This page collects 10 copper-doped crystals together with their maximum gap near the Fermi level and change in volume per atom, which we calculated with r2SCAN using VASP.

```
crystal    crystal structure                      defect  max. gap near the Fermi level (eV)  change in volume (%)
HfO2                  Pca2_1  Cu-doped, cell of 24 atoms                               4.034                 -1.31
Cs2MgZnF6              Fm-3m  Cu-doped, cell of 40 atoms                               3.527                  0.69
CsMnF3      cubic perovskite  Cu-doped, cell of 30 atoms                               3.130                 -1.48
KMnF3       cubic perovskite  Cu-doped, cell of 40 atoms                               2.635                 -1.66
KCl                rock salt  Cu-doped, cell of 32 atoms                               2.570                 -1.88
Sr2MgSO6               Fm-3m  Cu-doped, cell of 40 atoms                               2.509                  0.51
NaMgSb                P4/nmm  Cu-doped, cell of 24 atoms                               1.299                 -3.05
Mg2ZnO3                P-6m2  Cu-doped, cell of 36 atoms                               1.078                 -0.21
SrCd2As2               P-3m1  Cu-doped, cell of 30 atoms                               0.596                 -1.37
Mg2Si           antifluorite  Cu-doped, cell of 48 atoms                               0.427                 -1.06
```

The maximum gap near the Fermi level does not follow the change in volume per atom in any recognisable pattern across this set. The largest maximum gap near the Fermi level in the table belongs to Cu-doped HfO2 (4.034 eV), and the smallest to Cu-doped Mg2Si (0.427 eV).